Below are density of states near the Fermi level and work function for 14 films that contain niobium. All values come from WC calculations run in SIESTA 5.4.2. The geometries come from a prior relaxation with PBEsol.

```json
[
  {"crystal": "TaNb3S8(100)", "crystal structure": "Cmmm", "film": "12.7 Å", "DOS within 0.2 eV of the Fermi level (states/eV per atom)": 0.55, "work function (eV)": 4.99},
  {"crystal": "NbSb2(010)", "crystal structure": "C2/m", "film": "3.6 Å", "DOS within 0.2 eV of the Fermi level (states/eV per atom)": 0.70, "work function (eV)": 4.50},
  {"crystal": "NbWSi4(001)", "crystal structure": "–", "film": "12 Å, Si at the surface", "DOS within 0.2 eV of the Fermi level (states/eV per atom)": 0.43, "work function (eV)": 4.24},
  {"crystal": "TiNbAl2Ru4(10-10)", "crystal structure": "R-3m", "film": "6.2 Å", "DOS within 0.2 eV of the Fermi level (states/eV per atom)": 0.66, "work function (eV)": 4.00},
  {"crystal": "TaNbC2(11-20)", "crystal structure": "R-3m", "film": "6.3 Å", "DOS within 0.2 eV of the Fermi level (states/eV per atom)": 0.42, "work function (eV)": 3.99},
  {"crystal": "Zr3Nb2(11-20)", "crystal structure": "–", "film": "8 Å, Nb at the surface", "DOS within 0.2 eV of the Fermi level (states/eV per atom)": 1.38, "work function (eV)": 3.67},
  {"crystal": "TaNbN2(100)", "crystal structure": "Imm2", "film": "4.4 Å", "DOS within 0.2 eV of the Fermi level (states/eV per atom)": 0.80, "work function (eV)": 3.65},
  {"crystal": "TiNbSi2(010)", "crystal structure": "Cmmm", "film": "9.0 Å", "DOS within 0.2 eV of the Fermi level (states/eV per atom)": 0.68, "work function (eV)": 3.60},
  {"crystal": "Ba2TiNbS6(10-10)", "crystal structure": "P-3m1", "film": "17.5 Å", "DOS within 0.2 eV of the Fermi level (states/eV per atom)": 0.11, "work function (eV)": 3.58},
  {"crystal": "NbVN2(11-20)", "crystal structure": "P3m1", "film": "4.6 Å", "DOS within 0.2 eV of the Fermi level (states/eV per atom)": 0.48, "work function (eV)": 3.45},
  {"crystal": "Nb5Se2S2(001)", "crystal structure": "C2/m", "film": "6.9 Å", "DOS within 0.2 eV of the Fermi level (states/eV per atom)": 0.68, "work function (eV)": 3.42},
  {"crystal": "Ti3NbCN3(010)", "crystal structure": "Cm", "film": "4.5 Å", "DOS within 0.2 eV of the Fermi level (states/eV per atom)": 0.47, "work function (eV)": 3.33},
  {"crystal": "Nb3Al4W3Si8(001)", "crystal structure": "–", "film": "12 Å, Al at the surface", "DOS within 0.2 eV of the Fermi level (states/eV per atom)": 0.49, "work function (eV)": 3.08},
  {"crystal": "NbVC(11-20)", "crystal structure": "P3m1", "film": "7.5 Å", "DOS within 0.2 eV of the Fermi level (states/eV per atom)": 0.76, "work function (eV)": 3.00}
]
```

Across these crystals, the work function varies without a clear dependence on the density of states near the Fermi level. A mean work function of 4.21 eV holds for the 3 crystals that contain tantalum. The rest average 3.62 eV.